### Lattice parameter b, mean nearest-neighbour distance and lattice parameter c of crystals of space group Ima2 that contain antimony, calculated values

The table lists the lattice parameter b, mean nearest-neighbour distance and lattice parameter c of 6 crystals of space group Ima2 that contain antimony, calculated with PBEsol in GPAW.

| crystal | b (Å) | mean nearest-neighbour distance (Å) | c (Å) |
|---|---|---|---|
| GaInSb2 | 8.93 | 2.693 | 12.600 |
| GaB3SbAs3 | 7.27 | 2.163 | 10.348 |
| Al3BSbAs3 | 7.92 | 2.292 | 11.176 |
| In2SbAs | 8.90 | 2.682 | 12.582 |
| Al3GaSbAs3 | 8.21 | 2.486 | 11.611 |
| Al3InSbAs3 | 8.33 | 2.513 | 11.792 |

The largest lattice parameter c in the set belongs to GaInSb2, at 12.600 Å, while GaB3SbAs3 has the smallest lattice parameter c, at 10.348 Å. Every crystal holds the same rank in mean nearest-neighbour distance as in lattice parameter c. For the 3 crystals that contain indium, the mean lattice parameter c is 12.325 Å. The remaining crystals average 11.045 Å.